Minimum direct gap, ionisation energy and electron affinity of films with (110) faces

For 11 films with (110) faces, the table gives the minimum direct gap, ionisation energy and electron affinity. These are calculated values, obtained with LDA in SIESTA. The crystal structures used here had been relaxed beforehand with PBEsol.

```
crystal,crystal structure,film,minimum direct gap (eV),ionisation energy (eV),electron affinity (eV)
CsKSiF6(110),F-43m,12.1 Å,6.775,7.99,1.22
SiO2(110),C222_1,8.7 Å,5.329,8.57,3.33
SiGeO4(110),C222_1,5.0 Å,4.364,8.70,4.40
Y2Si2O7(110),C2/m,5.4 Å,3.719,6.31,2.61
C(110),diamond,"3.8 Å, H-capped",3.519,4.20,0.68
MgSiN2(110),–,"10 Å, Mg at the surface",2.894,5.45,2.74
Mg2HgSi3N6(110),–,"10 Å, Hg at the surface",2.470,5.51,3.26
TaNO(110),C2/m,3.7 Å,2.323,6.50,4.29
RbAuO(110),I4/mmm,14.0 Å,1.569,3.40,1.86
GaAlN2(110),P4/mmm,14.5 Å,1.216,4.67,4.09
AgI(110),rock salt,12.7 Å,0.745,5.13,4.39
```

Of all the crystals in the table, CsKSiF6(110) has the largest minimum direct gap, 6.775 eV, and AgI(110) the smallest, 0.745 eV. There is a tendency for the minimum direct gap and the ionisation energy to rise together: crystals with a larger minimum direct gap usually have a higher ionisation energy. One exception: C(110) has a larger minimum direct gap than TaNO(110) (3.519 eV against 2.323 eV), while its ionisation energy is lower (4.20 eV against 6.50 eV). CsKSiF6(110) and SiGeO4(110) also go against the tendency. Although CsKSiF6(110) has the larger minimum direct gap (6.775 eV compared with 4.364 eV), its ionisation energy (7.99 eV) is lower than that of SiGeO4(110) (8.70 eV). The mean minimum direct gap is 4.258 eV for the 6 crystals that contain silicon and 1.874 eV for all the others.